# Comparing Poisson's ratio, minimum optical phonon frequency, maximum zone-centre phonon frequency without LO shift and linear thermal expansion coefficient at 300 K across crystals that contain boron

The Poisson's ratio, minimum optical phonon frequency, maximum zone-centre phonon frequency without LO shift and linear thermal expansion coefficient at 300 K shown below were not measured but calculated, with PBEsol in VASP, for 8 crystals that contain boron.

```
crystal          Poisson's ratio  min. optical phonon at Γ (cm⁻¹)  max. phonon at Γ, no LO shift (cm⁻¹)  linear thermal expansion at 300 K (×10⁻⁶/K)
NbB2 (P6/mmm)             0.2105                           434.42                                   809                                            6
B2PN (P3m1)               0.1653                           266.15                                   960                                            4
Sc3SnB (Pm-3m)            0.1772                           127.65                                   489                                            9
Sc3PbB (Pm-3m)            0.1750                           109.93                                   479                                            9
Sc3TlB (Pm-3m)            0.2153                            97.84                                   463                                           10
AlBAs2 (R3m)              0.2302                            84.69                                   631                                            5
AlBSbN (R3m)              0.2865                            77.14                                   817                                            5
Al3BSb4 (P-4m2)           0.2735                            44.51                                   494                                            5
```

In most cases, the crystal with the larger linear thermal expansion coefficient at 300 K of a pair is also the one whose maximum zone-centre phonon frequency without LO shift is lower, so one property tends to fall as the other rises. Not every pair follows the trend, however. NbB2 has a larger linear thermal expansion coefficient at 300 K than Al3BSb4, with 6 ×10⁻⁶/K compared with 5 ×10⁻⁶/K, but its maximum zone-centre phonon frequency without LO shift of 809 cm⁻¹ is higher than the 494 cm⁻¹ of Al3BSb4. If we separate the crystals that contain scandium from the others, we find a mean linear thermal expansion coefficient at 300 K of 9 ×10⁻⁶/K for these 3 and 5 ×10⁻⁶/K for the remaining ones. Reading down the column, we find that the linear thermal expansion coefficient at 300 K is largest for Sc3TlB, at 10 ×10⁻⁶/K, and smallest for B2PN, at 4 ×10⁻⁶/K.